The table lists maximum shift of a host atom, outward shift of the neighbours, defect formation energy and maximum gap near the Fermi level for 10 aluminium vacancies in crystals that contain nitrogen, calculated with PBEsol in VASP.

```json
[
  {"crystal": "ScAl3N4", "crystal structure": "Pm-3m", "defect": "Al vacancy, cell of 31 atoms", "max. shift of a host atom (Å)": 0.183, "mean outward shift of neighbours (Å)": 0.165, "defect formation energy (eV)": 6.91, "max. gap near the Fermi level (eV)": 2.1},
  {"crystal": "AlBN2", "crystal structure": "P3m1", "defect": "Al vacancy, −1% biaxial strain in the (0001) plane, cell of 35 atoms", "max. shift of a host atom (Å)": 0.170, "mean outward shift of neighbours (Å)": -0.004, "defect formation energy (eV)": 7.57, "max. gap near the Fermi level (eV)": 3.2},
  {"crystal": "Al2Ga2InN5", "crystal structure": "Cm", "defect": "Al vacancy (site 2 of 2), cell of 29 atoms", "max. shift of a host atom (Å)": 0.283, "mean outward shift of neighbours (Å)": 0.245, "defect formation energy (eV)": 9.23, "max. gap near the Fermi level (eV)": 1.1},
  {"crystal": "Sc3AlN4", "crystal structure": "Pmmm", "defect": "Al vacancy, +0.75% biaxial strain in the (100) plane, cell of 31 atoms", "max. shift of a host atom (Å)": 0.258, "mean outward shift of neighbours (Å)": 0.183, "defect formation energy (eV)": 7.37, "max. gap near the Fermi level (eV)": 0.4},
  {"crystal": "Al3BN4", "crystal structure": "P-42m", "defect": "Al vacancy (site 1 of 2), +2.4% biaxial strain in the (001) plane, cell of 31 atoms", "max. shift of a host atom (Å)": 0.204, "mean outward shift of neighbours (Å)": 0.183, "defect formation energy (eV)": 8.08, "max. gap near the Fermi level (eV)": 2.4},
  {"crystal": "Sc2AlIn2N5", "crystal structure": "R3m", "defect": "Al vacancy, cell of 39 atoms", "max. shift of a host atom (Å)": 0.178, "mean outward shift of neighbours (Å)": 0.146, "defect formation energy (eV)": 7.36, "max. gap near the Fermi level (eV)": 1.0},
  {"crystal": "ScAlN2", "crystal structure": "P4/mmm", "defect": "Al vacancy, cell of 31 atoms", "max. shift of a host atom (Å)": 0.237, "mean outward shift of neighbours (Å)": 0.211, "defect formation energy (eV)": 6.27, "max. gap near the Fermi level (eV)": 0.6},
  {"crystal": "Al2PN", "crystal structure": "R3m", "defect": "Al vacancy (3-fold site), cell of 27 atoms", "max. shift of a host atom (Å)": 0.493, "mean outward shift of neighbours (Å)": 0.484, "defect formation energy (eV)": 2.93, "max. gap near the Fermi level (eV)": 0.3},
  {"crystal": "AlGa2N3", "crystal structure": "I-4m2", "defect": "Al vacancy, cell of 29 atoms", "max. shift of a host atom (Å)": 0.232, "mean outward shift of neighbours (Å)": 0.231, "defect formation energy (eV)": 9.32, "max. gap near the Fermi level (eV)": 1.8},
  {"crystal": "Al2B3N5", "crystal structure": "R3m", "defect": "Al vacancy (site 2 of 2), cell of 39 atoms", "max. shift of a host atom (Å)": 0.084, "mean outward shift of neighbours (Å)": 0.065, "defect formation energy (eV)": 7.40, "max. gap near the Fermi level (eV)": 2.4}
]
```

Crystals with a larger maximum shift of a host atom mostly have a larger outward shift of the neighbours, with some exceptions. The Al vacancy in Sc3AlN4 and the Al vacancy in AlGa2N3 go against this: the Al vacancy in Sc3AlN4 has the larger maximum shift of a host atom (0.258 Å against 0.232 Å) but the smaller outward shift of the neighbours (0.183 Å against 0.231 Å).